# Computed band gap, electron affinity and ionisation energy of films that contain calcium

The following 8 films that contain calcium were calculated with PBEsol in CP2K 2026.2. The table gives their band gap, electron affinity and ionisation energy. The crystal structures were relaxed with r2SCAN before these calculations.

```
crystal           crystal structure    film  band gap (eV)  electron affinity (eV)  ionisation energy (eV)
Ca2SF2(10-11)                 P-3m1   9.0 Å           1.24                    1.04                     2.3
SrCaSb(100)                  I4/mmm   4.8 Å           0.34                    2.08                     2.4
BaSrCa2Sb2O(100)               I4mm   9.6 Å           0.50                    2.03                     2.5
Ca2AuN(110)                    Cmcm   3.4 Å           0.57                    2.07                     2.6
SrCaCu2P2(11-20)              P-3m1   4.0 Å           0.87                    2.67                     3.5
CaZn2P2(11-20)                P-3m1   4.0 Å           1.69                    2.98                     4.7
CaCu2O3(100)                   Pmmn   4.1 Å           0.30                    4.52                     4.8
CaMoO4(001)                  I4_1/a  11.3 Å           3.27                    4.30                     7.6
```

In general, a larger electron affinity goes with a higher ionisation energy in this table. The tendency does not hold for SrCaSb(100) and BaSrCa2Sb2O(100). Although SrCaSb(100) has a larger electron affinity (2.08 eV against 2.03 eV), its ionisation energy is lower (2.4 eV against 2.5 eV). A mean electron affinity of 3.62 eV is found for the 3 crystals that contain oxygen. The other crystals average 2.17 eV. Across the table, CaCu2O3(100) is at the top end of the electron affinity range with 4.52 eV, and Ca2SF2(10-11) is at the bottom end with 1.04 eV.